For 8 crystals that contain oxygen, the following table gives the minimum direct gaps as calculated with PBEsol+D3 in PySCF 2.15.1. For the geometry, we relied on structures that had already been relaxed with PBEsol. Unlike the other columns, the mean atomic mass needs no calculation: it comes straight from the formula.

| crystal | structure | mean atomic mass (u) | minimum direct gap (eV) |
|---|---|---|---|
| SnO2 | P3_221 | 50 | 1.855 |
| GeO2 | P3_221 | 35 | 3.378 |
| Si2N2O | Cmc2_1 | 20 | 4.928 |
| GeO2 | rutile | 35 | 1.418 |
| MgO | rock salt | 20 | 4.470 |
| Li2O | antifluorite | 10 | 5.288 |
| SnO2 | rutile | 50 | 0.713 |
| SiO2 | rutile | 20 | 5.181 |

Of all the crystals in the table, Li2O has the largest minimum direct gap at 5.288 eV, while SnO2 (rutile) has the smallest minimum direct gap at 0.713 eV. A larger minimum direct gap mostly goes with a lower mean atomic mass in this table, although the trend is not strict. Not every crystal fits, though. SnO2 (P3_221) has a larger minimum direct gap than GeO2 (rutile) (1.855 eV against 1.418 eV), yet a higher mean atomic mass (50 u against 35 u).